The table below lists the calculated minimum direct gap and lattice parameter a of 8 crystals of space group Imma that contain oxygen, obtained with r2SCAN+rVV10 in the unnamed plane-wave code.

| crystal | minimum direct gap (eV) | a (Å) |
|---|---|---|
| SrZrO3 | 4.3 | 5.807 |
| MgZrO3 | 3.7 | 5.692 |
| BaHfTi2O7 | 3.0 | 6.878 |
| PbZrO3 | 2.6 | 5.837 |
| LiWBiO6 | 2.0 | 7.329 |
| LiMoBiO6 | 2.0 | 7.330 |
| RbVCrO6 | 1.1 | 6.845 |
| LiBiTeO6 | 0.9 | 7.256 |

Of all entries, LiMoBiO6 shows the largest lattice parameter a, 7.330 Å, and MgZrO3 the smallest, 5.692 Å. Broadly, crystals with a larger minimum direct gap tend to have a smaller lattice parameter a. LiMoBiO6 does not fit this tendency: its minimum direct gap is larger than that of LiBiTeO6 (2.0 eV against 0.9 eV), yet its lattice parameter a is larger (7.330 Å against 7.256 Å).